The following table contains calculated band gap and density for 7 crystals of space group Pmm2 that contain phosphorus. All calculations used PBE and were run in the unnamed plane-wave code.

| crystal | band gap (eV) | density (g/cm³) |
|---|---|---|
| Ga4SbAs2P | 0.000 | 4.9 |
| Al2In2AsP3 | 1.242 | 3.9 |
| SrHgPCl | 0.469 | 5.0 |
| B4SbAs2P | 0.682 | 5.0 |
| Al4SbAs2P | 0.770 | 3.5 |
| Al4As3P | 1.352 | 3.3 |
| In4SbAs2P | 0.000 | 5.2 |

- The density ranges from 3.3 g/cm³ for Al4As3P to 5.2 g/cm³ for In4SbAs2P.
- There is a general tendency for the band gap to decrease as the density increases.
- SrHgPCl and Ga4SbAs2P provide a counterexample. The density of SrHgPCl is higher (5.0 g/cm³ against 4.9 g/cm³), but the band gap of SrHgPCl is larger (0.469 eV against 0.000 eV).
- Averaged over the 3 crystals that contain aluminium, the density is 3.6 g/cm³. For the other crystals the average is 5.0 g/cm³.

Calculations at the PBE level generally underestimate band gaps relative to experiment.